Each of the 6 films with (100) faces in this table has its ionisation energy, surface energy and band gap given, calculated with PBE in VASP.

```
crystal,crystal structure,film,ionisation energy (eV),surface energy (J/m²),band gap (eV)
Ga3SbAs2(100),I-4m2,8.4 Å,4.67,0.493,0.63
Si3C(100),Fmm2,10.2 Å,4.96,1.104,0.54
ZnSiO3(100),C2/m,10.0 Å,6.48,1.407,1.51
MgSiO3(100),C2/m,10.4 Å,6.52,0.921,3.07
HfTiO4(100),P2_1,14.8 Å,7.28,1.229,2.35
SiO2(100),P4_2/mnm,6.4 Å,8.73,0.979,4.55
```

Crystals with a larger band gap mostly have a higher ionisation energy too. Si3C(100) and Ga3SbAs2(100) are one counterexample. The band gap of Ga3SbAs2(100) (0.63 eV) is larger than that of Si3C(100) (0.54 eV), but the ionisation energy of Ga3SbAs2(100) (4.67 eV) is lower than that of Si3C(100) (4.96 eV). The band gap ranges from 0.54 eV for Si3C(100) up to 4.55 eV for SiO2(100).